Below are calculated Young's modulus and bulk modulus for 8 crystals of two elements. The method throughout is MACE-MPA-0, and the code is MACE.

| crystal | Young's modulus (GPa) | bulk modulus (GPa) |
|---|---|---|
| ReW (Cmmm) | 307.46 | 331.20 |
| WN (wurtzite) | 219.09 | 223.00 |
| Co2C (Pnnm) | 170.97 | 167.12 |
| CoCu (P-6m2) | 169.50 | 151.75 |
| ZrC (wurtzite) | 139.92 | 148.56 |
| Zr3N4 (I-43d) | 28.36 | 64.89 |
| CdS (zinc blende) | 38.97 | 51.40 |
| GdMn (CsCl type) | 64.76 | 49.56 |

Of all the entries, ReW has the highest Young's modulus, at 307.46 GPa, and Zr3N4 has the lowest, at 28.36 GPa. Crystals with a higher Young's modulus tend to have a higher bulk modulus as well, though this is a tendency and not a strict rule. For GdMn and Zr3N4 the rule breaks down. The Young's modulus is 64.76 GPa for GdMn and 28.36 GPa for Zr3N4, while the bulk modulus is 49.56 GPa for GdMn and 64.89 GPa for Zr3N4, so the bulk modulus of GdMn is lower.